## Calculated bulk modulus and longitudinal speed of sound for crystals that contain strontium

Below are bulk modulus and longitudinal speed of sound of 10 crystals that contain strontium. They come from PET-OMat-S calculations run in UPET.

```
crystal     structure  bulk modulus (GPa)  longitudinal speed of sound (km/s)
SrZnGaPt          R3m               60.66                                3.46
Sr3As2           Immm               24.16                                3.34
Sr4H4Br3Cl       I4mm               30.07                                3.72
SrZrPd2Bi2        R3m               57.22                                3.33
SrRhGe3          I4mm               77.66                                4.17
RbKSr6          P-6m2                7.99                                2.46
Sr4In2PN         Amm2               28.54                                3.34
Sr2TiCrO6      P4/mmm              156.96                                7.38
BaSrPCl        P4/mmm               35.02                                4.09
SrZrZn4Sb4       P2/m               49.75                                3.34
```

For the bulk modulus, RbKSr6 marks the low end of the table and Sr2TiCrO6 the high end. On the whole, the bulk modulus follows the longitudinal speed of sound upward. One exception involves Sr4H4Br3Cl and SrZrPd2Bi2. Of the two, Sr4H4Br3Cl has the higher longitudinal speed of sound, 3.72 km/s to 3.33 km/s. Its bulk modulus, at 30.07 GPa, is lower than the 57.22 GPa of SrZrPd2Bi2. BaSrPCl likewise runs against the tendency when compared with SrZnGaPt. The longitudinal speed of sound of BaSrPCl is 4.09 km/s, which is higher than the 3.46 km/s of SrZnGaPt. Its bulk modulus, however, is 35.02 GPa and thus lower than 60.66 GPa. The calculations say nothing about whether each crystal can be made. Some are only known on paper.